### Computed formation energy, density of states near the Fermi level, Fermi velocity and volume per atom: crystals of space group Pmm2

For 9 crystals of space group Pmm2, the formation energy, density of states near the Fermi level, Fermi velocity and volume per atom were calculated with r2SCAN. The calculations were run in VASP 6.6.1, and the results are collected in the table.

| crystal | formation energy (eV/atom) | DOS within 0.2 eV of the Fermi level (states/eV per atom) | mean Fermi velocity (×10⁵ m/s) | volume per atom (Å³) |
|---|---|---|---|---|
| MgHf2Nb | 0.1808 | 0.91 | 2.228 | 20.94 |
| TiVN2 | -1.4520 | 0.75 | 2.191 | 9.14 |
| AgPtW2 | 0.2651 | 0.46 | 4.653 | 15.72 |
| CuIrW2 | 0.0298 | 0.61 | 4.186 | 14.43 |
| VMoN2 | -0.9334 | 0.47 | 3.831 | 9.34 |
| TiAl3 | -0.2656 | 0.61 | 4.840 | 15.93 |
| NiPdSi2 | -0.3856 | 0.27 | 6.430 | 12.83 |
| AlBPN | -0.4190 | 0.16 | 8.454 | 11.13 |
| AlAsPN | -0.1607 | 0.19 | 6.330 | 15.61 |

- Among the listed crystals, the volume per atom is largest for MgHf2Nb, at 20.94 Å³, and smallest for TiVN2, at 9.14 Å³.
- Crystals with a larger volume per atom tend to have a higher formation energy as well.
- An exception is found for TiAl3 and CuIrW2: the volume per atom of TiAl3 is larger (15.93 Å³ against 14.43 Å³), yet its formation energy is lower (-0.2656 eV/atom against 0.0298 eV/atom).
- Among the listed crystals, 4 contain nitrogen. Their mean volume per atom is 11.30 Å³, against 15.97 Å³ for the others.